Crystals of three elements compared by band gap and bulk modulus

For 9 crystals of three elements, band gap and bulk modulus were computed using WC in SIESTA 5.4.2, and the results are collected below.

| crystal | structure | band gap (eV) | bulk modulus (GPa) |
|---|---|---|---|
| HfMoN2 | P-6m2 | 0.00 | 258.2 |
| YScN2 | P4/mmm | 0.00 | 179.3 |
| LiNbO3 | R3c | 3.30 | 115.0 |
| Y2Be3As4 | P-6m2 | 0.00 | 71.6 |
| LaH2F | P6/mmm | 2.28 | 57.6 |
| Hg2TeSe | R3m | 0.00 | 50.9 |
| CuAg3I4 | P-43m | 1.29 | 41.3 |
| Li2HgPb | P6_3/mmc | 0.00 | 36.3 |
| RbTlTe2 | P6_3/mmc | 0.00 | 26.6 |

No clear relation between bulk modulus and band gap shows up in this table. Of all entries, HfMoN2 has the highest bulk modulus (258.2 GPa) and RbTlTe2 the lowest (26.6 GPa).